We calculated the effective electron mass and effective hole mass of 10 sheets that contain tellurium with LDA as implemented in CP2K 2026.2, and the table that follows reports the values obtained.

| crystal | electron mass (mₑ) | hole mass (mₑ) |
|---|---|---|
| GeTe | 0.10 | 0.088 |
| Sc2Te3 | 0.44 | 0.144 |
| Ga2InTeSe2 | 0.15 | 0.218 |
| Al4TeSeS2 | 0.41 | 0.231 |
| Sc2SnTe4 | 0.78 | 0.355 |
| BiSbTe3 | 0.09 | 0.356 |
| BiSb3Te6 | 0.09 | 0.461 |
| Bi2TeSeS | 0.10 | 0.580 |
| MoTeS | 0.64 | 4.039 |
| Mo4Te4Se3S | 1.22 | 4.645 |

Sorting the crystals by effective hole mass does not bring their effective electron mass into any recognizable order.